### Results for crystals that contain oxygen: band gap, density and mean nearest-neighbour distance

The table lists the band gap, density and mean nearest-neighbour distance of 9 crystals that contain oxygen, which we calculate with SCAN in GPAW 26.7.0. The formula alone gives the mean atomic mass, so this column is not a calculated result.

```
crystal                    band gap (eV)  mean atomic mass (u)  density (g/cm³)  mean nearest-neighbour distance (Å)
Zr3SiO8 (R-3m)                       3.1                 35.81              5.7                               1.8943
LuGaO3 (Cm)                          3.0                 58.54              5.9                               1.8966
TiO2 (P4_2/mnm)                      2.2                 26.62              4.3                               1.9543
LiScO2 (P-6m2)                       3.5                 20.97              3.1                               2.0487
MgO (rock salt)                      5.7                 20.15              3.6                               2.1015
Li3AuO (Pm-3m)                       1.5                 46.76              6.4                               2.1329
CdO (zinc blende)                    0.0                 64.20              6.6                               2.1903
BaNbO3 (cubic perovskite)            0.0                 55.65              6.7                               2.2177
ZrSeO (half-Heusler)                 1.3                 62.06              5.9                               2.5774
```

The density tends to fall as the band gap rises: where the band gap is larger, the density is mostly lower. Zr3SiO8 and TiO2 go against this tendency: Zr3SiO8 has the larger band gap (3.1 eV against 2.2 eV), yet its density is higher, 5.7 g/cm³ against 4.3 g/cm³.